## Change in volume per atom and substitution energy of gold-doped crystals

Below are change in volume per atom and substitution energy of 13 gold-doped crystals. All values come from SevenNet-0 calculations in SevenNet.

```
crystal,crystal structure,defect,change in volume (%),substitution energy (eV)
NbCo6Mo,P-6m2,"Au-doped, cell of 24 atoms",3.07,1.1
PdPb2,I4/mcm,"Au-doped, cell of 24 atoms",1.24,0.4
MgBe8CdCu2,P-4m2,"Au-doped, cell of 48 atoms",1.21,-0.5
Ga3Pt2,P-3m1,"Au-doped, cell of 30 atoms",1.05,1.0
MgRh2O4,spinel,"Au-doped, cell of 56 atoms",1.04,5.7
ErYCu2,Heusler,"Au-doped, cell of 32 atoms",0.97,-1.2
PdTe,NiAs type,"Au-doped, cell of 32 atoms",0.92,0.8
Zr5CuPb3,P6_3/mcm,"Au-doped, cell of 36 atoms",0.91,-0.6
PdPtSi2,P2_1/m,"Au-doped, −3% biaxial strain in the (010) plane, cell of 32 atoms",0.79,1.3
PdSe,NiAs type,"Au-doped, cell of 36 atoms",0.72,0.8
ScAl,CsCl type,"Au-doped, cell of 32 atoms",-0.07,-0.7
MgCu2,R-3m,"Au-doped, −1.5% biaxial strain in the (111) plane, cell of 24 atoms",-0.50,-0.2
Cd6Se5S,R3,"Au-doped, cell of 24 atoms",-1.00,1.3
```

The substitution energy is highest for Au-doped MgRh2O4, at 5.7 eV, and lowest for Au-doped ErYCu2, at -1.2 eV. No clear link between the change in volume per atom and the substitution energy appears here. The 4 crystals that contain copper have a mean substitution energy of -0.6 eV, the others one of 1.3 eV.

All defects are neutral. Their energies refer to exchange of atoms with the pure elements.